Table of crystals of space group P4/mmm with density and maximum zone-centre phonon frequency without LO shift

What follows is a table of 17 crystals of space group P4/mmm. The density and maximum zone-centre phonon frequency without LO shift in it were calculated at the PBEsol level with VASP.

```json
[
  {"crystal": "Au4BN2Cl", "density (g/cm³)": 11.59, "max. phonon at Γ, no LO shift (cm⁻¹)": 1376.5},
  {"crystal": "WMoO6", "density (g/cm³)": 5.69, "max. phonon at Γ, no LO shift (cm⁻¹)": 937.4},
  {"crystal": "ZrGe2SnO6", "density (g/cm³)": 5.63, "max. phonon at Γ, no LO shift (cm⁻¹)": 810.8},
  {"crystal": "CaZr2PbO6", "density (g/cm³)": 6.24, "max. phonon at Γ, no LO shift (cm⁻¹)": 788.1},
  {"crystal": "YSc2AlN4", "density (g/cm³)": 4.72, "max. phonon at Γ, no LO shift (cm⁻¹)": 775.4},
  {"crystal": "BaHf2SnO6", "density (g/cm³)": 8.39, "max. phonon at Γ, no LO shift (cm⁻¹)": 771.5},
  {"crystal": "MgGaHC", "density (g/cm³)": 4.22, "max. phonon at Γ, no LO shift (cm⁻¹)": 758.3},
  {"crystal": "Ru2SiGe", "density (g/cm³)": 9.73, "max. phonon at Γ, no LO shift (cm⁻¹)": 404.2},
  {"crystal": "Al5RhW2", "density (g/cm³)": 8.52, "max. phonon at Γ, no LO shift (cm⁻¹)": 372.5},
  {"crystal": "AlFe2Co", "density (g/cm³)": 7.24, "max. phonon at Γ, no LO shift (cm⁻¹)": 332.8},
  {"crystal": "K2LiBiCl6", "density (g/cm³)": 2.83, "max. phonon at Γ, no LO shift (cm⁻¹)": 257.2},
  {"crystal": "CaMgCl4", "density (g/cm³)": 2.54, "max. phonon at Γ, no LO shift (cm⁻¹)": 249.8},
  {"crystal": "AlPt", "density (g/cm³)": 12.86, "max. phonon at Γ, no LO shift (cm⁻¹)": 228.6},
  {"crystal": "Nb2CuRu", "density (g/cm³)": 9.61, "max. phonon at Γ, no LO shift (cm⁻¹)": 215.5},
  {"crystal": "HgSnS2", "density (g/cm³)": 7.30, "max. phonon at Γ, no LO shift (cm⁻¹)": 207.2},
  {"crystal": "TaNbAg2", "density (g/cm³)": 12.08, "max. phonon at Γ, no LO shift (cm⁻¹)": 199.8},
  {"crystal": "TeSe3", "density (g/cm³)": 6.27, "max. phonon at Γ, no LO shift (cm⁻¹)": 167.0}
]
```

In this set, AlPt has the highest density, 12.86 g/cm³, and CaMgCl4 the lowest, 2.54 g/cm³. For these crystals, knowing the maximum zone-centre phonon frequency without LO shift doesn't tell you much about the density. Compare BaHf2SnO6 and MgGaHC. Their maximum zone-centre phonon frequency without LO shift is almost equal, 771.5 cm⁻¹ and 758.3 cm⁻¹, while the density is 8.39 g/cm³ for BaHf2SnO6 and 4.22 g/cm³ for MgGaHC.